The table lists the band gaps of 8 crystals of space group C2, which we calculate with DD-RSH-CAM in VASP 6.6.1. The crystal structures come from an earlier relaxation with r2SCAN. The column of mean atomic masses needs no calculation, since the formula fixes it.

| crystal | mean atomic mass (u) | band gap (eV) |
|---|---|---|
| InPSe2S2 | 61.3 | 3.3 |
| AlPSe2S2 | 46.7 | 3.3 |
| GaPSe2S2 | 53.8 | 3.3 |
| Cu2B2SeS3 | 40.5 | 2.9 |
| AlGaCu2Se2S2 | 55.7 | 2.6 |
| ScPSe2S2 | 49.7 | 2.3 |
| Mg2Ge2AsP3 | 45.2 | 2.1 |
| Mg2Ge2As3P | 56.2 | 1.8 |

We find nearly the same mean atomic mass for AlGaCu2Se2S2 and Mg2Ge2As3P, 55.7 u and 56.2 u, while their values of band gap, 2.6 eV and 1.8 eV, differ clearly. The band gap does not follow the mean atomic mass in any clear way in this set.